We calculated the band gap, electron affinity and ionisation energy of 10 films with (110) faces at the RPBE level with GPAW. The values are listed in the table below. The structures employed here were taken from earlier relaxations performed with PBE.

```
crystal	crystal structure	film	band gap (eV)	electron affinity (eV)	ionisation energy (eV)
SnPbTe2(110)	P4/mmm	9.7 Å	0.37	3.7	4.060
Si(110)	Ia-3	11.8 Å, H-capped	0.19	4.1	4.311
CsKF2(110)	P4/mmm	11.7 Å	4.29	0.8	5.101
HgSe(110)	zinc blende	6.6 Å	0.77	4.4	5.211
SiGeO4(110)	C222_1	5.1 Å	4.40	3.7	8.072
ZnS(110)	zinc blende	9.6 Å	2.48	3.5	6.025
AlCuTe2(110)	I-42d	10.8 Å	0.99	4.0	4.956
Ga2AsP(110)	Pmc2_1	6.9 Å	1.48	3.5	5.010
SiC(110)	zinc blende	7.8 Å, H-capped	2.15	2.8	4.964
BeS(110)	zinc blende	15.5 Å	4.36	2.0	6.376
```

The band gap and the ionisation energy are positively correlated in this set, in that a larger band gap usually goes together with a higher ionisation energy. SiC(110) and HgSe(110) depart from this trend: SiC(110) has the larger band gap (2.15 eV against 0.77 eV), yet its ionisation energy is lower (4.964 eV against 5.211 eV). A similar band gap does not imply a similar ionisation energy: SiGeO4(110) and BeS(110) have a band gap of 4.40 eV and 4.36 eV respectively, whereas their ionisation energies are 8.072 eV and 6.376 eV.